## Computed elastic constant C33, elastic constant C13, volume per atom and elastic constant C44 for crystals of space group R-3m that contain oxygen

Calculated values of the elastic constant C33, elastic constant C13, volume per atom and elastic constant C44 are reported for 6 crystals of space group R-3m that contain oxygen. VASP 6.6.1 was used throughout, with PBE as the method.

```
crystal	C33 (GPa)	C13 (GPa)	volume per atom (Å³)	C44 (GPa)
MgZn4O5	285	102	10.1	57.01
NaLi6BiO6	165	48	10.8	36.86
AlAuO2	448	92	11.3	35.65
CsS2O6	231	72	11.5	41.32
LiSbO2	109	39	12.9	19.94
InCuO2	303	93	14.3	18.23
```

On the whole, crystals with a higher elastic constant C44 are found to have a smaller volume per atom. An exception is found for CsS2O6 and NaLi6BiO6. The elastic constant C44 of CsS2O6 is higher (41.32 GPa against 36.86 GPa), yet its volume per atom is larger (11.5 Å³ against 10.8 Å³). Measured volumes are, as a rule, slightly smaller than those calculated with PBE. The calculated densities are accordingly somewhat too low.